For 13 point defects in crystals that contain palladium, the maximum shift of a host atom and defect formation energy were calculated at the SevenNet-l3i5 level using SevenNet. The results are collected in the following table.

\begin{tabular}{lrrrr}
\hline
crystal & crystal structure & defect & max. shift of a host atom (Å) & defect formation energy (eV) \\
\hline
LaGa3Pd2 & P6/mmm & Ga interstitial, cell of 37 atoms & 1.20 & 1.183 \\
PdPtSi & Amm2 & Pd-on-Si antisite (next to 4 Pd and 5 Pt), cell of 36 atoms & 0.23 & 1.787 \\
Ga7Pd3 & Im-3m & Ga vacancy (4-fold site), cell of 39 atoms & 0.27 & 0.816 \\
LaGa6Pd & P4/mmm & Pd vacancy, cell of 31 atoms & 0.12 & 1.707 \\
AuPd & R-3m & Pd vacancy, +1\% biaxial strain in the (0001) plane, cell of 31 atoms & 0.05 & 0.977 \\
PdPtSi2 & Pmn2\_1 & Si vacancy (site 2 of 2), cell of 31 atoms & 0.14 & 0.708 \\
Fe2PdPt & I4/mmm & Pd vacancy, cell of 31 atoms & 0.16 & 1.940 \\
Au3Pd & Cu3Au type & Pd vacancy, cell of 31 atoms & 0.03 & 0.985 \\
FeNiPd2 & P2/m & Ni-on-Pd antisite (next to 4 Fe, 2 Ni and 6 Pd), cell of 32 atoms & 0.08 & -0.001 \\
CoNiPdSi6 & P3m1 & Pd-on-Ni antisite, cell of 36 atoms & 0.28 & 0.673 \\
Y3Pd4 & R-3 & Pd vacancy (site 2 of 3), cell of 27 atoms & 0.04 & 1.512 \\
PdPt3Si2Ge2 & Pm & Ge vacancy (next to 1 Pd, 5 Pt and 2 Si), cell of 31 atoms & 0.18 & 1.062 \\
Ti2ZnPd & P4/mmm & Pd-on-Zn antisite, +2\% biaxial strain in the (001) plane, cell of 32 atoms & 0.06 & -0.579 \\
\hline
\end{tabular}

Within this set, the defect formation energy does not follow the maximum shift of a host atom in any clear way. Of all entries, the Pd vacancy in Fe2PdPt has the highest defect formation energy (1.940 eV) and the Pd-on-Zn antisite in Ti2ZnPd the lowest (-0.579 eV).